**Calculated band gaps of crystals of space group Imm2 that contain phosphorus**

The following table reports calculated band gaps for 6 crystals of space group Imm2 that contain phosphorus, obtained with PBEsol in SIESTA. Structural relaxation had been carried out separately with r2SCAN before the properties were computed. The mean atomic mass is included for reference and is fixed by the formula, independent of the calculations.

| crystal | mean atomic mass (u) | band gap (eV) |
|---|---|---|
| Al5As3P2 | 42.2 | 1.244 |
| B5As2P3 | 29.7 | 1.067 |
| Ga5As3P2 | 63.5 | 1.019 |
| Al3AsPN | 33.5 | 0.400 |
| TaNbAsP | 94.9 | 0.000 |
| In5As3P2 | 86.1 | 0.000 |

For the majority of entries, a crystal whose band gap is larger than that of another has a lower mean atomic mass. This trend is not without exceptions. Al5As3P2 has a larger band gap than B5As2P3 (1.244 eV against 1.067 eV), yet its mean atomic mass is higher (42.2 u against 29.7 u). Along the series Al5As3P2 1.244 eV, Ga5As3P2 1.019 eV, In5As3P2 0.000 eV, in which a single element is replaced by the next member down its group, the band gap decreases at every step.

Band gaps calculated with PBEsol are usually smaller than measured ones.